Tabulated are calculated Young's modulus, bulk modulus and refractive index (PBEsol, Quantum ESPRESSO 7.5) for 13 crystals that contain tellurium. Mean atomic masses are taken from the formulas rather than computed.

| crystal | structure | Young's modulus (GPa) | bulk modulus (GPa) | mean atomic mass (u) | long-wavelength refractive index |
|---|---|---|---|---|---|
| Li8Te3S | Pm-3m | 52 | 30 | 39.2 | 2.214 |
| Li2Te | antifluorite | 46 | 27 | 47.2 | 2.261 |
| Na5Li3Te4 | P-43m | 27 | 22 | 53.8 | 2.143 |
| KLiTe | P6_3/mmc | 34 | 20 | 57.9 | 2.126 |
| MgTe | NiAs type | 60 | 49 | 76.0 | 3.037 |
| Ca4Te3Se | Pm-3m | 67 | 43 | 77.8 | 2.590 |
| Sr2TeS | P4/mmm | 66 | 42 | 83.7 | 2.368 |
| CsLiTe | P4/nmm | 25 | 17 | 89.1 | 2.205 |
| SrCa3Te4 | Pm-3m | 61 | 39 | 89.8 | 2.603 |
| Sr4Te3S | Pm-3m | 60 | 38 | 95.7 | 2.441 |
| Rb2Te | antifluorite | 15 | 13 | 99.5 | 1.877 |
| SrTe | rock salt | 55 | 36 | 107.6 | 2.503 |
| BaSrTe2 | P4/mmm | 49 | 34 | 120.0 | 2.512 |

Refractive index and bulk modulus tend to increase together across the table. An exception is BaSrTe2: its refractive index is higher than that of Sr2TeS (2.512 against 2.368), yet its bulk modulus is lower (34 GPa against 42 GPa). Extremes of refractive index: MgTe at 3.037 and Rb2Te at 1.877.